## Table of maximum shift of a host atom and maximum atomic spin moment for point defects in crystals that contain gold

The table lists 10 point defects in crystals that contain gold with their maximum shift of a host atom and maximum atomic spin moment. All values were calculated with PBEsol in VASP 6.6.1.

| crystal | crystal structure | defect | max. shift of a host atom (Å) | max. spin moment of an atom (μB) |
|---|---|---|---|---|
| K3AuGe4 | Pmmn | Au-on-Ge antisite (site 2 of 2), cell of 32 atoms | 0.289 | 0.101 |
| CrAuS2 | R-3m | Cr-on-Au antisite, cell of 32 atoms | 0.171 | 3.833 |
| Cs6CuAuO2 | P-6m2 | Cs vacancy (site 2 of 2), cell of 29 atoms | 0.572 | 0.200 |
| NaAuF4 | I4/mcm | F vacancy, cell of 23 atoms | 0.210 | 0.517 |
| RbAuSe | Cmcm | Au-on-Se antisite, +1.6% biaxial strain in the (100) plane, cell of 24 atoms | 0.409 | 0.165 |
| NaAuO2 | Cmcm | Au vacancy, cell of 31 atoms | 0.333 | 0.323 |
| MnAuSn | half-Heusler | Au vacancy, cell of 23 atoms | 0.263 | 3.932 |
| SrAu2O4 | I4_1/a | Au vacancy, cell of 27 atoms | 0.266 | 0.396 |
| AgAuF4 | I4/mcm | F vacancy, cell of 23 atoms | 0.185 | 0.427 |
| NiAuO2 | P6_3/mmc | Li interstitial, cell of 33 atoms | 0.092 | 0.894 |

The largest value of the maximum atomic spin moment is 3.932 μB, for the Au vacancy in MnAuSn. The smallest is 0.101 μB, for the Au-on-Ge antisite in K3AuGe4. The maximum atomic spin moment and the maximum shift of a host atom tend to move in opposite directions. Where the maximum atomic spin moment is larger, the maximum shift of a host atom is mostly smaller. Against the trend, the maximum shift of a host atom of the Cs vacancy in Cs6CuAuO2 is larger than that of the Au-on-Ge antisite in K3AuGe4, at 0.572 Å against 0.289 Å. This holds although the maximum atomic spin moment of the Cs vacancy in Cs6CuAuO2 is larger, at 0.200 μB against 0.101 μB.